Calculations with LDA in Quantum ESPRESSO gave the maximum atomic spin moments of 19 crystals of two elements shown in the table. Input structures: relaxed with rev-vdW-DF2. Mean atomic mass is derived from the formula, not from the calculations.

```json
[
  {"crystal": "CrBr2 (rutile)", "mean atomic mass (u)": 70.6, "max. spin moment of an atom (μB)": 3.5},
  {"crystal": "MoCl3 (C2/m)", "mean atomic mass (u)": 50.6, "max. spin moment of an atom (μB)": 0.3},
  {"crystal": "FeBr2 (CdI2 type)", "mean atomic mass (u)": 71.9, "max. spin moment of an atom (μB)": 3.4},
  {"crystal": "CrCl3 (C2/m)", "mean atomic mass (u)": 39.6, "max. spin moment of an atom (μB)": 2.6},
  {"crystal": "FeBr2 (rutile)", "mean atomic mass (u)": 71.9, "max. spin moment of an atom (μB)": 3.4},
  {"crystal": "CrS2 (Fd-3m)", "mean atomic mass (u)": 38.7, "max. spin moment of an atom (μB)": 2.0},
  {"crystal": "FeI3 (P6_3/mcm)", "mean atomic mass (u)": 109.1, "max. spin moment of an atom (μB)": 1.1},
  {"crystal": "CrCl3 (R-3)", "mean atomic mass (u)": 39.6, "max. spin moment of an atom (μB)": 2.6},
  {"crystal": "MoTe2 (Pa-3)", "mean atomic mass (u)": 117.0, "max. spin moment of an atom (μB)": 1.3},
  {"crystal": "FeTe2 (P6_3/mmc)", "mean atomic mass (u)": 103.7, "max. spin moment of an atom (μB)": 1.8},
  {"crystal": "NiCl2 (R-3m)", "mean atomic mass (u)": 43.2, "max. spin moment of an atom (μB)": 1.4},
  {"crystal": "NiI2 (CdI2 type)", "mean atomic mass (u)": 104.2, "max. spin moment of an atom (μB)": 0.0},
  {"crystal": "FeSe (Cmme)", "mean atomic mass (u)": 67.4, "max. spin moment of an atom (μB)": 1.3},
  {"crystal": "MnBr2 (rutile)", "mean atomic mass (u)": 71.6, "max. spin moment of an atom (μB)": 4.4},
  {"crystal": "CrBr3 (R-3)", "mean atomic mass (u)": 72.9, "max. spin moment of an atom (μB)": 2.8},
  {"crystal": "CuCl2 (Pnnm)", "mean atomic mass (u)": 44.8, "max. spin moment of an atom (μB)": 0.2},
  {"crystal": "CrS2 (I-42d)", "mean atomic mass (u)": 38.7, "max. spin moment of an atom (μB)": 1.7},
  {"crystal": "CrTe2 (P-3m1)", "mean atomic mass (u)": 102.4, "max. spin moment of an atom (μB)": 2.6},
  {"crystal": "MnCl2 (R-3m)", "mean atomic mass (u)": 41.9, "max. spin moment of an atom (μB)": 4.3}
]
```

The largest maximum atomic spin moment in the table is that of MnBr2 (4.4 μB), the smallest that of NiI2 (0.0 μB). The values of maximum atomic spin moment give no clear indication of mean atomic mass here. Mean maximum atomic spin moment: 3.5 μB for the 5 crystals that contain bromine, 1.7 μB for the rest.